Listed are 17 crystals that contain scandium with their minimum direct gap, effective hole mass and effective electron mass, as calculated in SIESTA with PBE. Before these calculations, the structures had been relaxed with PBEsol. The mean atomic mass came from the formula, not from the calculations.

| crystal | structure | minimum direct gap (eV) | hole mass (mₑ) | mean atomic mass (u) | electron mass (mₑ) |
|---|---|---|---|---|---|
| YSc2GaN4 | Imm2 | 0.3 | 0.37 | 38.1 | 0.2 |
| ScAl4Ga3N8 | Pm | 3.2 | 0.95 | 29.6 | 0.3 |
| YScGa2N4 | R-3m | 1.1 | 0.48 | 41.2 | 0.3 |
| Sc2Zn2CdO6 | R3m | 1.5 | 1.12 | 39.0 | 0.3 |
| Sc2Zn3O6 | R3m | 2.2 | 1.10 | 34.7 | 0.3 |
| RbMg4ScAs4 | P2/m | 0.6 | 0.21 | 52.7 | 0.4 |
| YSc2Ga3N6 | Cm | 1.1 | 0.69 | 39.3 | 0.4 |
| Sc5AlIn2N8 | P2 | 1.3 | 0.51 | 37.1 | 0.5 |
| LaSc2SbO6 | R32 | 1.1 | 1.55 | 44.7 | 0.5 |
| ScInSi2O7 | C2 | 3.7 | 2.46 | 29.8 | 0.5 |
| LaScCdO4 | I4mm | 1.8 | 1.15 | 51.5 | 0.7 |
| LaScZnO4 | I4mm | 1.7 | 0.70 | 44.7 | 0.7 |
| SrSc2ZrO6 | R32 | 3.2 | 0.87 | 36.5 | 0.7 |
| Sc2AlBiO6 | Cm | 2.3 | 1.18 | 42.2 | 1.1 |
| Sc2CuAgCl8 | P-4 | 2.4 | 5.55 | 45.4 | 1.2 |
| La2YScO6 | P3m1 | 3.7 | 2.87 | 50.8 | 1.3 |
| LuScSi2O7 | C2 | 4.9 | 3.12 | 35.3 | 2.1 |

The effective hole mass ranged from 0.21 mₑ for RbMg4ScAs4 to 5.55 mₑ for Sc2CuAgCl8. On the whole, a larger minimum direct gap went with a larger effective hole mass in this table.

Against this tendency, SrSc2ZrO6 had a larger minimum direct gap than LaSc2SbO6 (3.2 eV and 1.1 eV) but a smaller effective hole mass (0.87 mₑ and 1.55 mₑ). Of the crystals listed, 5 contain nitrogen. Their mean effective hole mass was 0.60 mₑ, that of the others 1.82 mₑ.

These results say nothing about whether each crystal can be made. Some of them exist only on paper.